Films that contain iodine: calculated band gap, ionisation energy and electron affinity

The values below are band gap, ionisation energy and electron affinity of 9 films that contain iodine, computed with HSE06@PBE as implemented in GPAW 26.7.0. These calculations start from structures relaxed with another method, PBE.

\begin{tabular}{lrrrrr}
\hline
crystal & crystal structure & film & band gap (eV) & ionisation energy (eV) & electron affinity (eV) \\
\hline
RbNaHI(110) & P4mm & 6.1 Å & 4.15 & 5.32 & 1.173 \\
CsRbI2(11-20) & R-3m & 10.8 Å & 4.32 & 5.91 & 1.589 \\
LiI(110) & rock salt & 12.8 Å & 4.66 & 6.56 & 1.903 \\
Li4ICl3(10-10) & – & 14 Å, I at the surface & 4.34 & 6.31 & 1.974 \\
Li4IN(11-20) & R-3m & 7.7 Å & 2.68 & 4.71 & 2.035 \\
CsTlI2(10-10) & P-3m1 & 18.0 Å & 3.55 & 6.07 & 2.515 \\
Zn2As3I(001) & C2/c & 3.9 Å & 1.81 & 5.43 & 3.615 \\
Cs2SnI4Br2(110) & Imm2 & 6.9 Å & 1.69 & 6.46 & 4.772 \\
Cs2SnI6(111) & Fm-3m & 7.0 Å & 1.45 & 6.41 & 4.963 \\
\hline
\end{tabular}

Where the electron affinity is larger, the band gap is usually smaller. Compare LiI(110) and RbNaHI(110): the electron affinity is 1.903 eV for LiI(110) and 1.173 eV for RbNaHI(110), yet the band gap of LiI(110), 4.66 eV, is larger than that of RbNaHI(110), 4.15 eV. The largest electron affinity in the table belongs to Cs2SnI6(111) (4.963 eV), the smallest to RbNaHI(110) (1.173 eV).